We run PBE+D3(BJ) calculations in Quantum ESPRESSO on 17 crystals of space group P-3m1 and collect their minimum direct gap and volume per atom in the table below. We don't compute the mean atomic mass. It follows directly from the chemical formula.

| crystal | minimum direct gap (eV) | volume per atom (Å³) | mean atomic mass (u) |
|---|---|---|---|
| MgB2F8 | 8.3 | 12.2 | 18.0 |
| MgAl2H8 | 4.9 | 12.1 | 7.8 |
| Mg4H2O5 | 4.5 | 8.6 | 16.3 |
| La2O3 | 4.0 | 16.3 | 65.2 |
| HC | 3.8 | 6.3 | 6.5 |
| MgB2Cl8 | 3.5 | 24.6 | 30.0 |
| GeO2 | 3.2 | 11.3 | 34.9 |
| ZnCd2Br6 | 2.8 | 27.8 | 85.5 |
| KAgBr2 | 2.4 | 28.6 | 76.7 |
| AlBN2 | 2.1 | 12.3 | 16.5 |
| MgZn2O3 | 2.0 | 9.7 | 33.8 |
| CaBe2As2 | 1.3 | 17.0 | 41.6 |
| Mg3Sb2 | 1.2 | 25.2 | 63.3 |
| Ga2SeS | 1.2 | 23.0 | 62.6 |
| Sn2Se3S | 0.9 | 24.7 | 84.4 |
| Sb2S3 | 0.4 | 24.2 | 67.9 |
| CaCd2As2 | 0.3 | 23.6 | 82.9 |

KAgBr2 has the largest volume per atom in the table, 28.6 Å³, and HC has the smallest, 6.3 Å³. The table shows a clear tendency. Crystals whose volume per atom is larger mostly have a mean atomic mass that is higher too. Take MgB2Cl8 and La2O3. The volume per atom of MgB2Cl8 is larger, 24.6 Å³ against 16.3 Å³, but its mean atomic mass, 30.0 u, is lower than that of La2O3, 65.2 u. The 3 crystals that contain hydrogen have a mean volume per atom of 9.0 Å³, and the others have one of 20.0 Å³. For MgB2Cl8 we find a volume per atom of 24.6 Å³ and a mean atomic mass of 30.0 u. For Sb2S3 the volume per atom is about the same, 24.2 Å³, but the mean atomic mass is clearly different, 67.9 u.